## Films that contain fluorine: mean nearest-neighbour distance, band gap and electron affinity

Here we look at 18 films that contain fluorine. Their mean nearest-neighbour distance, band gap and electron affinity were calculated with PBE, using Quantum ESPRESSO, and are given in the table.

| crystal | crystal structure | film | mean nearest-neighbour distance (Å) | band gap (eV) | electron affinity (eV) |
|---|---|---|---|---|---|
| CaF2(111) | fluorite | 15.9 Å | 2.376 | 6.7 | 1.400 |
| SrCa2F6(110) | Immm | 9.8 Å | 2.392 | 6.4 | 1.415 |
| SrPbF4(11-20) | R-3m | 8.4 Å | 2.406 | 4.9 | 1.436 |
| Na2LiF3(10-10) | P-3m1 | 5.5 Å | 2.022 | 5.7 | 1.792 |
| KCaCO3F(11-20) | P-6m2 | 7.7 Å | 1.781 | 3.8 | 1.861 |
| Ca2PbF6(10-10) | P-3m1 | 10.4 Å | 2.301 | 4.7 | 2.126 |
| Al4N3F3(100) | C2 | 8.2 Å | 1.858 | 2.4 | 2.560 |
| KAlClF3(100) | – | 7 Å, Cl at the surface | 1.964 | 5.1 | 2.677 |
| KAlF4(100) | – | 7 Å, F at the surface | 1.871 | 6.4 | 2.697 |
| Sr2ZnCdP2F2(100) | – | 8 Å, Cd at the surface | 2.430 | 0.5 | 3.047 |
| SrZnPF(100) | P4/nmm | 4.0 Å | 2.379 | 1.3 | 3.165 |
| PbF2(111) | fluorite | 3.5 Å | 2.582 | 3.6 | 3.285 |
| HfAlN2F(11-20) | P-6m2 | 10.0 Å | 1.868 | 0.5 | 3.827 |
| CaCdF4(101) | P4/mmm | 9.5 Å | 2.356 | 4.1 | 3.852 |
| AlFeF5(100) | Immm | 7.2 Å | 1.820 | 0.2 | 4.512 |
| MgZnF4(100) | – | 13 Å, F at the surface | 1.998 | 4.3 | 4.670 |
| CdF2(111) | – | 10 Å, F at the surface | 2.375 | 3.1 | 5.204 |
| BePdF6(11-20) | R-3 | 9.6 Å | 1.696 | 0.4 | 8.996 |

When we compare the electron affinity with the band gap, we see that a larger electron affinity usually comes with a smaller band gap. One case that goes against this is MgZnF4(100) compared with Sr2ZnCdP2F2(100). With an electron affinity of 4.670 eV against 3.047 eV, MgZnF4(100) has the larger electron affinity, but its band gap of 4.3 eV is larger than the 0.5 eV of Sr2ZnCdP2F2(100). KAlF4(100) compared with KCaCO3F(11-20) does not follow the tendency either. With 2.697 eV against 1.861 eV, KAlF4(100) has the larger electron affinity, yet KAlF4(100) has a band gap of 6.4 eV, which is larger than the 3.8 eV we got for KCaCO3F(11-20).